Here we collect 11 silicon vacancies. For each one the table gives the maximum shift of a host atom, density of states near the Fermi level and outward shift of the neighbours, calculated with r2SCAN using VASP.

```
crystal     crystal structure                                                      defect  max. shift of a host atom (Å)  DOS within 0.4 eV of the Fermi level (states/eV per atom)  mean outward shift of neighbours (Å)
Si4GeC3                 P-43m                                Si vacancy, cell of 31 atoms                          1.726                                                      0.108                                -0.427
Si3C                     R-3m                 Si vacancy (next to 4 Si), cell of 31 atoms                          0.403                                                      0.136                                -0.358
CaSi2                    R-3m                  Si vacancy (site 1 of 2), cell of 23 atoms                          0.399                                                      0.194                                -0.352
HfPtSi2                Pmc2_1  Si vacancy (next to 4 Hf, 2 Pt and 4 Si), cell of 31 atoms                          0.095                                                      0.443                                -0.037
W3MoSi6Ge2                 Pm   Si vacancy (next to 2 Ge, 3 Si and 5 W), cell of 23 atoms                          0.147                                                      0.347                                -0.017
HfTi7Si8                 Fmmm                  Si vacancy (site 2 of 2), cell of 31 atoms                          0.093                                                      0.621                                -0.017
W3Si5Ge                  Fmm2   Si vacancy (next to 3 Ge, 2 Si and 5 W), cell of 26 atoms                          0.194                                                      0.328                                -0.014
CoNiSi4                P4/mmm                                Si vacancy, cell of 23 atoms                          0.036                                                      0.287                                -0.002
PtSi                     Pnma                                Si vacancy, cell of 31 atoms                          0.161                                                      0.220                                -0.001
NiSi                     Pnma                                Si vacancy, cell of 31 atoms                          0.109                                                      0.271                                 0.007
WSi4C5                    R3m                  Si vacancy (site 2 of 4), cell of 39 atoms                          0.252                                                      0.220                                 0.217
```

On the whole, a higher density of states near the Fermi level goes with a smaller maximum shift of a host atom in this table. Expect some exceptions. Not every pair follows this. For the Si vacancy in HfPtSi2 the density of states near the Fermi level is 0.443 states/eV per atom and the maximum shift of a host atom is 0.095 Å. For the Si vacancy in CoNiSi4 they are 0.287 states/eV per atom and 0.036 Å. So the higher density of states near the Fermi level here comes with the larger maximum shift of a host atom. Another exception is the Si vacancy in W3Si5Ge: it has a higher density of states near the Fermi level than the Si vacancy in NiSi (0.328 states/eV per atom versus 0.271 states/eV per atom), but its maximum shift of a host atom is larger (0.194 Å versus 0.109 Å). Taking only the 3 crystals that contain carbon, the mean maximum shift of a host atom comes to 0.794 Å. The rest of the table gives 0.154 Å. The largest maximum shift of a host atom in the table belongs to the Si vacancy in Si4GeC3 (1.726 Å). The smallest maximum shift of a host atom belongs to the Si vacancy in CoNiSi4 (0.036 Å).